For this report I calculated the minimum direct gaps of 13 crystals that contain hafnium, using G0W0@PBE in VASP, and the results are gathered in the table below. The geometries come from an earlier relaxation with r2SCAN. The mean atomic mass was not calculated but simply worked out from each formula.

```
crystal	structure	minimum direct gap (eV)	mean atomic mass (u)
HfSi2GeO8	Immm	4.7	36.3
BaHf2SnO6	Pmm2	4.7	70.9
ZrHf2TiO8	P-42m	5.3	52.0
Zr2HfTiO8	P2	4.7	44.7
HfSiO4	P-6m2	7.0	45.1
BaHfAl2O6	P4/mmm	4.0	46.6
ZrHfGe2O8	P2	5.6	45.2
ZrHf3O8	Pm-3m	4.8	62.9
HfSn3O8	Cmmm	2.1	55.2
Sr2HfSnO6	Fm-3m	5.7	56.8
ZrHf2TiO8	Immm	4.5	52.0
BaSrHf2O6	Fm-3m	5.2	67.8
Zr2HfTiO8	I-42m	5.4	44.7
```

- The minimum direct gap ranges from 2.1 eV for HfSn3O8 up to 7.0 eV for HfSiO4.
- No clear trend links the minimum direct gap to the mean atomic mass in this set of results.
- With nearly equal mean atomic mass, 44.7 u for Zr2HfTiO8 (P2) and 45.1 u for HfSiO4, the two crystals still have a clearly different minimum direct gap, 4.7 eV and 7.0 eV.